The table lists Young's modulus, Poisson's ratio and Debye temperature for 6 crystals of space group R-3, calculated with SevenNet-l3i5 in SevenNet.

| crystal | Young's modulus (GPa) | Poisson's ratio | elastic Debye temperature (K) |
|---|---|---|---|
| Al3InO6 | 249.6 | 0.2555 | 699.6 |
| Mg6TeSO12 | 167.9 | 0.2975 | 618.0 |
| Ti2MnCdO6 | 131.3 | 0.3533 | 455.3 |
| La2SnPbO6 | 99.6 | 0.3134 | 303.9 |
| LiBiO3 | 45.8 | 0.3794 | 224.5 |
| InSbF6 | 15.1 | 0.3239 | 150.2 |

Of the crystals listed, Al3InO6 has the highest Debye temperature (699.6 K) and InSbF6 the lowest Debye temperature (150.2 K). Every crystal holds the same rank in Young's modulus as in Debye temperature.